**A computational survey of maximum gap near the Fermi level and change in volume per atom in point defects in crystals that contain chlorine**

I calculated the maximum gap near the Fermi level and change in volume per atom of 17 point defects in crystals that contain chlorine with PBEsol in GPAW 26.7.0 and list the results in the table below.

```
crystal	crystal structure	defect	max. gap near the Fermi level (eV)	change in volume (%)
BaSrCl4	P4/mmm	25% Cs	4.984	2.5
RbCl	Cmmm	25% Ba, −1.2% biaxial strain in the (110) plane	4.645	-0.9
LiCl	Immm	Se-doped, +1.5% biaxial strain in the (110) plane, cell of 54 atoms	4.543	-0.1
KCl	rock salt	6.25% O	3.947	-1.9
SrClF	P4/nmm	Te-doped, cell of 24 atoms	3.874	4.5
Cs2BrCl	P4/mmm	12.5% S, +1.2% biaxial strain in the (001) plane	3.714	0.1
K2NaCl3	P-3m1	8.33% Se, +1.5% biaxial strain in the (0001) plane	3.533	1.8
Cs2NaScCl6	Fm-3m	Ti-doped, cell of 40 atoms	2.944	-0.8
BaCl2	Pnma	12.5% Te	2.768	8.2
Li6MgCl8	Fm-3m	Co-doped, cell of 30 atoms	2.687	-1.3
MgCdCl4	I-4	In-doped, cell of 30 atoms	2.576	0.5
PbCl2	Pnma	12.5% Sb	2.025	2.7
Cs3Sb2Cl9	P321	S-doped, cell of 28 atoms	1.603	-1.8
Ca2AsCl	P3m1	Ag-doped, +1.5% biaxial strain in the (0001) plane, cell of 36 atoms	1.586	0.8
Cs2AgAuCl6	I4/mmm	I-doped, cell of 30 atoms	0.992	2.8
Ba2PCl	R-3m	25% O	0.958	-3.7
Cu4I3Cl	P-42m	16.7% S, −1% biaxial strain in the (001) plane	0.945	-4.0
```

The maximum gap near the Fermi level ranges from 0.945 eV for Cu4I3Cl with 16.7% S to 4.984 eV for BaSrCl4 with 25% Cs. The maximum gap near the Fermi level does not follow the change in volume per atom in any clear way here.